Summary of Poisson's ratio, Young's modulus, bulk modulus and density for crystals that contain lanthanum

This memo covers 8 crystals that contain lanthanum. Their Poisson's ratio, Young's modulus, bulk modulus and density were calculated with UPET using PET-MAD-S 1.6, and the results are tabulated below.

\begin{tabular}{lrrrrr}
\hline
crystal & structure & Poisson's ratio & Young's modulus (GPa) & bulk modulus (GPa) & density (g/cm³) \\
\hline
La3CdHg2 & P-3m1 & 0.4074 & 28.03 & 50.5 & 8.6 \\
LaScInN3 & I4mm & 0.2833 & 176.08 & 135.4 & 6.5 \\
BaLaAuSi3 & Amm2 & 0.2730 & 92.67 & 68.0 & 6.4 \\
La2Mg3Cd5 & Amm2 & 0.3621 & 42.19 & 51.0 & 6.0 \\
LaZr3Si4 & Pm & 0.2336 & 172.03 & 107.6 & 5.6 \\
La3ScC & Pm-3m & 0.2804 & 50.21 & 38.1 & 5.4 \\
La2TiS2N2 & P-6m2 & 0.3739 & 78.76 & 104.1 & 5.2 \\
CsLaMoO5 & P4/nmm & 0.3607 & 30.60 & 36.6 & 4.9 \\
\hline
\end{tabular}

LaScInN3 shows the highest Young's modulus in the table, at 176.08 GPa, whilst La3CdHg2 shows the lowest, at 28.03 GPa. On the whole, crystals with a higher Young's modulus also have a higher bulk modulus. This does not hold for every pair. BaLaAuSi3 has the higher Young's modulus (92.67 GPa against 78.76 GPa for La2TiS2N2), yet its bulk modulus is lower: 68.0 GPa against 104.1 GPa.